For 8 crystals of the Cu3Au type, we calculated the bulk modulus and lattice parameter a with r2SCAN, running the unnamed code. Here is what came out.

```
crystal  bulk modulus (GPa)  a (Å)
CoCu3                160.71  3.590
Rh3Mo                293.64  3.830
TiZn3                112.93  3.878
AgMo3                235.68  3.975
CoAg3                111.44  4.014
CoAu3                152.75  4.030
Sc3Tl                 63.99  4.523
YSn3                  62.86  4.696
```

At the top end of the bulk modulus column is Rh3Mo (293.64 GPa), and at the bottom end is YSn3 (62.86 GPa). On the whole, the bulk modulus goes down as the lattice parameter a goes up, although some crystals may not fit the trend. A case that breaks the pattern is Rh3Mo next to CoCu3. Its lattice parameter a is larger, 3.830 Å compared with 3.590 Å, and still its bulk modulus is higher, 293.64 GPa compared with 160.71 GPa. With a lattice parameter a of 3.975 Å for AgMo3 and 4.014 Å for CoAg3, the two are close, yet the bulk modulus is 235.68 GPa for AgMo3 and 111.44 GPa for CoAg3.